### Table of mean nearest-neighbour distance, bulk modulus, elastic constant C11 and shear modulus for crystals that contain sodium

The table lists the mean nearest-neighbour distance, bulk modulus, elastic constant C11 and shear modulus of 9 crystals that contain sodium. All values were calculated with PET-MAD-S 1.6 in UPET 0.3.1.

| crystal | structure | mean nearest-neighbour distance (Å) | bulk modulus (GPa) | C11 (GPa) | shear modulus (GPa) |
|---|---|---|---|---|---|
| NaLiTaVO6 | R3 | 1.875 | 121.33 | 213.7 | 45.15 |
| NaIn5S8 | F-43m | 2.553 | 61.52 | 70.9 | 15.69 |
| NaSn3 | Cu3Au type | 3.329 | 40.10 | 58.3 | 16.45 |
| NaSiPb | P6_3/mmc | 3.020 | 38.63 | 54.6 | 10.67 |
| Na2Zr3Cl8 | R3m | 2.654 | 33.30 | 68.0 | 13.86 |
| NaIn2 | P6_3/mmc | 3.026 | 32.23 | 75.7 | 19.62 |
| NaIn3Sb2Te2 | P-4m2 | 2.855 | 31.30 | 57.6 | 6.06 |
| Na4MgTe2Br2 | I4/mmm | 2.834 | 26.72 | 57.7 | 16.72 |
| Cs2NaI3 | P-3m1 | 3.575 | 11.20 | 14.2 | 4.82 |

NaLiTaVO6 has the highest elastic constant C11 in the table, at 213.7 GPa. Cs2NaI3 has the lowest, at 14.2 GPa. The elastic constant C11 and the shear modulus tend to rise together. Some crystals do not follow this. NaIn5S8 and Na4MgTe2Br2 do not fit the tendency. The elastic constant C11 is 70.9 GPa for NaIn5S8 and 57.7 GPa for Na4MgTe2Br2. The shear modulus is 15.69 GPa for NaIn5S8 and 16.72 GPa for Na4MgTe2Br2, so the shear modulus of NaIn5S8 is lower.